The following table gathers calculated values of the maximum shift of a host atom and maximum gap near the Fermi level for 13 point defects in crystals that contain germanium. All of them come from PBE calculations carried out in the unnamed plane-wave code.

```
crystal	crystal structure	defect	max. shift of a host atom (Å)	max. gap near the Fermi level (eV)
Zn2GeSnO6	R3	Ge-on-Zn antisite (site 1 of 2), cell of 40 atoms	0.15	0.7
Ge2SiN4	Cc	Ge vacancy (site 2 of 2), cell of 27 atoms	0.17	1.6
SiGe5N8	Pm	Si-on-Ge antisite (site 1 of 5), cell of 42 atoms	0.10	2.3
ScInSiGeO7	P1	Li interstitial, cell of 34 atoms	0.53	2.9
SiGe	wurtzite	Ge-on-Si antisite, cell of 36 atoms	0.05	0.3
SiGeSn2O8	Cmm2	Li interstitial, cell of 25 atoms	0.14	1.4
Si3Ge3N8	Cc	Si-on-Ge antisite (site 1 of 3), cell of 28 atoms	0.10	3.2
Ti3GeO8	P2/m	O vacancy (site 4 of 4), cell of 47 atoms	0.27	1.9
HfGeO4	Cmmm	H interstitial, cell of 25 atoms	0.24	1.7
GeO2	P4_2/mnm	O interstitial, cell of 25 atoms	0.57	1.3
SiGe3O8	P2/m	Si-on-Ge antisite (site 2 of 2), cell of 48 atoms	0.09	1.9
ZrSi2Ge2SnN8	Pm	Zr-on-Si antisite (site 2 of 2), cell of 28 atoms	0.42	1.7
Si5GeN8	I-4	Si vacancy (site 1 of 2), cell of 27 atoms	0.20	2.8
```

Knowing the maximum shift of a host atom of a crystal here tells us little about its maximum gap near the Fermi level, since the two do not appear to be related in any clear way. The maximum gap near the Fermi level is largest for the Si-on-Ge antisite in Si3Ge3N8 (3.2 eV) and smallest for the Ge-on-Si antisite in SiGe (0.3 eV). The 5 crystals that contain nitrogen have a mean maximum gap near the Fermi level of 2.3 eV, the others one of 1.5 eV.